**Values of density and volume per atom across crystals of three elements**

Below are calculated density and volume per atom for 14 crystals of three elements. The method throughout is SevenNet-0+D3(BJ), and the code is SevenNet. Unlike the other columns, the mean atomic mass is simply worked out from the formula.

| crystal | structure | density (g/cm³) | mean atomic mass (u) | volume per atom (Å³) |
|---|---|---|---|---|
| TiSi3O8 | P3 | 2.06 | 21.7 | 17.44 |
| LiGaO2 | P4_12_12 | 3.98 | 27.2 | 11.33 |
| CaTiO3 | P4mm | 3.84 | 27.2 | 11.76 |
| SiGeO4 | F-43m | 2.40 | 27.5 | 19.01 |
| Sc3InO6 | Pc | 4.93 | 34.6 | 11.63 |
| AlGa2N3 | P3m1 | 5.18 | 34.7 | 11.14 |
| AlGa4P5 | R3m | 3.79 | 46.1 | 20.16 |
| ZrSO | P4/nmm | 5.61 | 46.4 | 13.74 |
| Sn3PbO8 | Cmmm | 7.44 | 57.6 | 12.86 |
| MoSeS | C2/m | 6.07 | 69.0 | 18.88 |
| CaHfBr6 | Pmma | 5.26 | 87.2 | 27.55 |
| SiGe6Sn5 | P3m1 | 5.34 | 88.1 | 27.40 |
| RbAuBr3 | C2/m | 5.31 | 104.4 | 32.68 |
| ZrHfI8 | P2 | 5.57 | 128.5 | 38.30 |

There is a rough trend in the table: a larger volume per atom mostly comes with a higher mean atomic mass. An exception to watch for is TiSi3O8. Its volume per atom of 17.44 Å³ is above the 11.14 Å³ of AlGa2N3, and still its mean atomic mass (21.7 u) is lower than that of AlGa2N3 (34.7 u).

The volume per atom ranges from 11.14 Å³ for AlGa2N3 up to 38.30 Å³ for ZrHfI8. If we take only the 7 crystals that contain oxygen, the volume per atom averages 13.97 Å³. Over the remaining crystals it averages 25.16 Å³.